## Data on mean nearest-neighbour distance, density and formation energy for crystals of space group Cm

Using GPAW with PBE+D3(BJ), we calculated the mean nearest-neighbour distance, density and formation energy of 18 crystals of space group Cm, and the results are collected in the table. Only the formula is needed for the mean atomic mass, so it is not a result of the calculations.

\begin{tabular}{lrrrr}
\hline
crystal & mean nearest-neighbour distance (Å) & density (g/cm³) & mean atomic mass (u) & formation energy (eV/atom) \\
\hline
ReMoS4 & 2.38 & 6.678 & 68 & -0.725 \\
Al3Se2S & 2.39 & 3.177 & 45 & -0.739 \\
NbMoS4 & 2.42 & 4.985 & 53 & -1.099 \\
ReMo2Se3S3 & 2.44 & 7.194 & 79 & -0.653 \\
WSnS4 & 2.44 & 5.953 & 72 & -0.439 \\
MoSnS4 & 2.44 & 4.864 & 57 & -0.467 \\
ZrMoS4 & 2.44 & 4.655 & 53 & -1.154 \\
GaIn3S4 & 2.46 & 4.529 & 68 & -0.626 \\
Pt3Se5S & 2.49 & 9.632 & 112 & -0.381 \\
AlInSe3 & 2.53 & 5.267 & 76 & -0.620 \\
ZrHf2TeS5 & 2.56 & 5.852 & 82 & -1.542 \\
In3Se2S & 2.59 & 5.278 & 89 & -0.525 \\
GaIn3TeSe3 & 2.62 & 5.499 & 97 & -0.429 \\
ZrSn3Se7S & 2.66 & 5.719 & 86 & -0.598 \\
Bi2Sb2P3I3 & 2.72 & 6.205 & 114 & 0.029 \\
Tl2Pt4Bi3I3 & 2.77 & 10.989 & 183 & -0.279 \\
GeSnSb4Se8 & 2.78 & 5.992 & 94 & -0.286 \\
In3Sb3Te8Se & 2.92 & 6.665 & 121 & -0.206 \\
\hline
\end{tabular}

In general, a higher mean atomic mass goes with a higher formation energy in this table. Consider ZrHf2TeS5 and MoSnS4. Although the mean atomic mass of ZrHf2TeS5 is higher (82 u against 57 u), its formation energy is lower: -1.542 eV/atom against -0.467 eV/atom. Among all entries, Bi2Sb2P3I3 shows the highest formation energy (0.029 eV/atom) and ZrHf2TeS5 the lowest (-1.542 eV/atom).